### Crystals that contain tantalum, calculated formation energy, density and mean nearest-neighbour distance

For 9 crystals that contain tantalum, the formation energy, density and mean nearest-neighbour distance were calculated with SevenNet-0 in SevenNet. The values are given below.

| crystal | formation energy (eV/atom) | density (g/cm³) | mean nearest-neighbour distance (Å) |
|---|---|---|---|
| TaCo2 (cubic Laves) | -0.245 | 13.011 | 2.5171 |
| TaNbCo4 (Pmma) | -0.215 | 11.050 | 2.5075 |
| TaNbCN (Pmm2) | -0.594 | 10.883 | 2.2569 |
| TaNbCN (R-3m) | -0.815 | 11.085 | 2.2028 |
| TaC (P-62m) | -0.221 | 13.201 | 2.1347 |
| TaSn2BiO6 (R-3) | -1.741 | 7.848 | 2.1273 |
| YTaO4 (I-4m2) | -3.230 | 6.098 | 2.0302 |
| Mg2ScTaO6 (Pmm2) | -2.724 | 4.039 | 1.9202 |
| ScTaSi2O8 (I-4m2) | -2.959 | 5.327 | 1.7136 |

Where the formation energy is higher, the mean nearest-neighbour distance is mostly larger too. Against the tendency, the mean nearest-neighbour distance of TaC is smaller than that of TaNbCN (Pmm2) (2.1347 Å against 2.2569 Å), although TaC has the higher formation energy (-0.221 eV/atom against -0.594 eV/atom). TaCo2 has the largest mean nearest-neighbour distance (2.5171 Å) and ScTaSi2O8 the smallest mean nearest-neighbour distance (1.7136 Å).